# Table: defect formation energy, maximum shift of a host atom and outward shift of the neighbours, point defects in crystals that contain hafnium

Calculated defect formation energy, maximum shift of a host atom and outward shift of the neighbours for 9 point defects in crystals that contain hafnium (SevenNet-l3i5, SevenNet).

<table>
<tr><th>crystal</th><th>crystal structure</th><th>defect</th><th>defect formation energy (eV)</th><th>max. shift of a host atom (Å)</th><th>mean outward shift of neighbours (Å)</th></tr>
<tr><td>Hf3TiN4</td><td>Pm-3m</td><td>Hf vacancy, cell of 31 atoms</td><td>2.7</td><td>0.08</td><td>0.07</td></tr>
<tr><td>Hf2CN</td><td>P2/m</td><td>Hf vacancy (site 4 of 4), cell of 23 atoms</td><td>5.5</td><td>0.14</td><td>0.10</td></tr>
<tr><td>HfTa2C3</td><td>P2/m</td><td>Ta vacancy (site 2 of 3), cell of 23 atoms</td><td>4.9</td><td>0.10</td><td>0.09</td></tr>
<tr><td>Zr2Hf3N5</td><td>R-3m</td><td>Zr vacancy, cell of 29 atoms</td><td>2.8</td><td>0.11</td><td>0.10</td></tr>
<tr><td>ZrHf3N4</td><td>Pm-3m</td><td>N vacancy (next to 6 Hf), cell of 31 atoms</td><td>3.0</td><td>0.04</td><td>-0.02</td></tr>
<tr><td>Zr2Hf2TiN5</td><td>R3m</td><td>Hf-on-Ti antisite, cell of 40 atoms</td><td>-0.3</td><td>0.04</td><td>0.03</td></tr>
<tr><td>Zr2HfN3</td><td>I4/mmm</td><td>Hf vacancy, cell of 29 atoms</td><td>2.5</td><td>0.17</td><td>0.16</td></tr>
<tr><td>ZrHfO4</td><td>Pc</td><td>O vacancy (site 2 of 4), cell of 23 atoms</td><td>6.7</td><td>0.07</td><td>-0.01</td></tr>
<tr><td>ZrHfGe2O8</td><td>I-4</td><td>Hf-on-Ge antisite (site 1 of 2), cell of 24 atoms</td><td>-5.1</td><td>0.18</td><td>0.17</td></tr>
</table>

Where the maximum shift of a host atom is larger, the outward shift of the neighbours tends to be larger as well. The O vacancy in ZrHfO4 goes against this: its maximum shift of a host atom is larger than that of the Hf-on-Ti antisite in Zr2Hf2TiN5 (0.07 Å against 0.04 Å), yet its outward shift of the neighbours of -0.01 Å is smaller than the 0.03 Å of the Hf-on-Ti antisite in Zr2Hf2TiN5.